The following table collects the calculated maximum gap near the Fermi level and distance to the site's neighbours of 10 point defects in crystals that contain antimony. The calculations were carried out in VASP 6.6.1 at the PBEsol level.

| crystal | crystal structure | defect | max. gap near the Fermi level (eV) | mean distance to neighbours (Å) |
|---|---|---|---|---|
| AlGa3Sb4 | Pmm2 | Te-doped, cell of 32 atoms | 0.20 | 2.7525 |
| AlGa2SbAs2 | Pmn2_1 | Ge-doped, cell of 24 atoms | 0.24 | 2.4695 |
| Al2GaSb3 | P3m1 | Zn-doped, cell of 36 atoms | 0.37 | 2.6178 |
| Al3SbAs2 | P3m1 | Si-doped, cell of 24 atoms | 0.41 | 2.4277 |
| CaMg2Sb2 | P-3m1 | 16.7% Ge | 0.49 | 2.8693 |
| Sb2Se3 | – | 16.7% As, sheet | 0.58 | 2.6892 |
| AlGaSbAs | R3m | Se-doped, cell of 28 atoms | 0.59 | 2.5560 |
| Al3InSb4 | P-43m | 6.25% Ge | 0.80 | 2.5115 |
| NaMgSb | P4/nmm | Cu-doped, cell of 24 atoms | 0.85 | 3.1546 |
| Na3SbO4 | P-43n | P-doped, cell of 32 atoms | 2.17 | 1.5663 |

The maximum gap near the Fermi level ranges from 0.20 eV for Te-doped AlGa3Sb4 to 2.17 eV for P-doped Na3SbO4. No systematic dependence of the maximum gap near the Fermi level on the distance to the site's neighbours can be discerned among the crystals listed.